**Fermi velocity and density of states near the Fermi level in a set of crystals of the NiAs type**

The Fermi velocity and density of states near the Fermi level tabulated here were calculated for 10 crystals of the NiAs type. The calculations used LDA and were run in Elk 10.4.9. Structural relaxation was carried out separately, with PBEsol, before the present calculations were run. Mean atomic masses are included for reference. They are fixed by the composition and do not come from the calculations.

```json
[
  {"crystal": "PtSn", "mean Fermi velocity (×10⁵ m/s)": 9.5, "DOS within 0.2 eV of the Fermi level (states/eV per atom)": 0.372, "mean atomic mass (u)": 156.9},
  {"crystal": "PtBi", "mean Fermi velocity (×10⁵ m/s)": 9.0, "DOS within 0.2 eV of the Fermi level (states/eV per atom)": 0.457, "mean atomic mass (u)": 202.0},
  {"crystal": "NiGe", "mean Fermi velocity (×10⁵ m/s)": 7.0, "DOS within 0.2 eV of the Fermi level (states/eV per atom)": 0.478, "mean atomic mass (u)": 65.7},
  {"crystal": "NiAs", "mean Fermi velocity (×10⁵ m/s)": 5.8, "DOS within 0.2 eV of the Fermi level (states/eV per atom)": 0.556, "mean atomic mass (u)": 66.8},
  {"crystal": "TiS", "mean Fermi velocity (×10⁵ m/s)": 2.8, "DOS within 0.2 eV of the Fermi level (states/eV per atom)": 0.566, "mean atomic mass (u)": 40.0},
  {"crystal": "TiSe", "mean Fermi velocity (×10⁵ m/s)": 2.5, "DOS within 0.2 eV of the Fermi level (states/eV per atom)": 0.582, "mean atomic mass (u)": 63.4},
  {"crystal": "VP", "mean Fermi velocity (×10⁵ m/s)": 2.4, "DOS within 0.2 eV of the Fermi level (states/eV per atom)": 0.602, "mean atomic mass (u)": 41.0},
  {"crystal": "CrSb", "mean Fermi velocity (×10⁵ m/s)": 4.2, "DOS within 0.2 eV of the Fermi level (states/eV per atom)": 0.636, "mean atomic mass (u)": 86.9},
  {"crystal": "TiTe", "mean Fermi velocity (×10⁵ m/s)": 2.5, "DOS within 0.2 eV of the Fermi level (states/eV per atom)": 0.677, "mean atomic mass (u)": 87.7},
  {"crystal": "FeSe", "mean Fermi velocity (×10⁵ m/s)": 2.6, "DOS within 0.2 eV of the Fermi level (states/eV per atom)": 1.144, "mean atomic mass (u)": 67.4}
]
```

In terms of density of states near the Fermi level, FeSe (1.144 states/eV per atom) and PtSn (0.372 states/eV per atom) mark the two ends of the range. On balance, a higher Fermi velocity goes with a lower density of states near the Fermi level in this set. An exception is FeSe compared with VP: although the Fermi velocity of FeSe is higher (2.6 ×10⁵ m/s against 2.4 ×10⁵ m/s), its density of states near the Fermi level is higher (1.144 states/eV per atom against 0.602 states/eV per atom). In the series TiS 0.566 states/eV per atom, TiSe 0.582 states/eV per atom, TiTe 0.677 states/eV per atom, where one element is swapped for the next one down its group, every step brings a rise in the density of states near the Fermi level.